### Table of maximum atomic spin moment and gap between filled and empty levels for point defects in crystals that contain nickel

I used VASP with PBE0 to calculate the maximum atomic spin moment and gap between filled and empty levels for 6 point defects in crystals that contain nickel. The table gives the values I obtained. For the geometry of each crystal I used structures relaxed earlier with r2SCAN.

```
crystal    crystal structure                                             defect  max. spin moment of an atom (μB)  gap between filled and empty levels (eV)
MgNiO2                  R-3m                   O interstitial, cell of 29 atoms                             1.692                                       5.3
MnNiF6                   R-3                         Sn-doped, cell of 32 atoms                             2.949                                       4.2
Ba6Ni5O15                R32                         Ag-doped, cell of 26 atoms                             1.937                                       2.5
Zn2Ni3O8              P6_3mc         Zn vacancy (4-fold site), cell of 25 atoms                             0.581                                       1.6
Sr2NiMoO6               I4/m                                            16.7% N                             0.967                                       1.5
NiSi3P4                I-42m  Ni-on-Si antisite (site 2 of 2), cell of 32 atoms                             0.720                                       0.0
```

Crystals with a larger maximum atomic spin moment mostly have a larger gap between filled and empty levels as well, though this is a tendency and not a strict rule. I noticed at least one case that does not fit. With 2.949 μB, the maximum atomic spin moment of Sn-doped MnNiF6 is larger than the 1.692 μB of the O interstitial in MgNiO2, but the gap between filled and empty levels of Sn-doped MnNiF6 is smaller, at 4.2 eV against 5.3 eV. At the top of the range for gap between filled and empty levels is the O interstitial in MgNiO2 with 5.3 eV, and at the bottom is the Ni-on-Si antisite in NiSi3P4 with 0.0 eV.